### Crystals of space group Pmm2 and their minimum direct gaps

Below are 9 crystals of space group Pmm2 with their minimum direct gaps. The values come from calculations with PBE, run in VASP 6.6.1. The geometries used here were relaxed with another method, PBEsol. Note on the mean atomic mass: it is taken from the formula. It was not calculated.

```
crystal,mean atomic mass (u),minimum direct gap (eV)
Ca2ScNbO6,31,2.605
CaTi2PbO6,44,2.626
Sr2LaNbO6,50,2.802
Ba2ZrTiO6,51,2.688
W3TeO12,54,1.379
Sr2ZrPbO6,57,1.504
Ba2HfTiO6,60,2.703
MgZr2PbS6,61,1.717
Ta2O5,63,2.691
```

The minimum direct gap and the mean atomic mass show no clear relation in this table. For Ca2ScNbO6, the minimum direct gap is 2.605 eV and the mean atomic mass is 31 u. For CaTi2PbO6, they are 2.626 eV and 44 u. So the minimum direct gap matches closely, but the mean atomic mass clearly differs. The largest value of the minimum direct gap is 2.802 eV, for Sr2LaNbO6. The smallest is 1.379 eV, for W3TeO12. Calculations like these cannot tell whether every crystal here can be made. Some are known only on paper.